Calculations with PBEsol in VASP 6.6.1 were carried out for 9 crystals that contain calcium. The resulting Debye temperature, formation energy, band gap and bulk modulus are summarized in the table.

```
crystal,structure,elastic Debye temperature (K),formation energy (eV/atom),band gap (eV),bulk modulus (GPa)
CaAlAs,P3m1,333.1,-0.6075,0.0,49
CaSn,Cmcm,248.7,-0.7060,0.0,42
CaCuP,P-62m,424.2,-0.7841,0.0,85
CaRh2Ge2,I4/mmm,370.1,-0.8254,0.0,117
Ca2SbI,R-3m,202.5,-1.3403,1.0,28
Ba3CaS4,Pm-3m,280.9,-2.0850,2.1,49
SrCaSn2O6,Fm-3m,553.3,-2.2471,1.5,159
Ca2ScBiO6,R-3,491.7,-2.5296,2.3,125
Ca2Nb2O7,C2/m,382.7,-3.0247,4.0,92
```

Crystals with a higher bulk modulus tend to have a higher Debye temperature as well. One deviation is seen for CaRh2Ge2 compared with CaCuP: the bulk modulus is higher for CaRh2Ge2 (117 GPa) than for CaCuP (85 GPa), whereas the Debye temperature of CaRh2Ge2 (370.1 K) is lower than that of CaCuP (424.2 K). The Debye temperature is highest for SrCaSn2O6 (553.3 K) and lowest for Ca2SbI (202.5 K).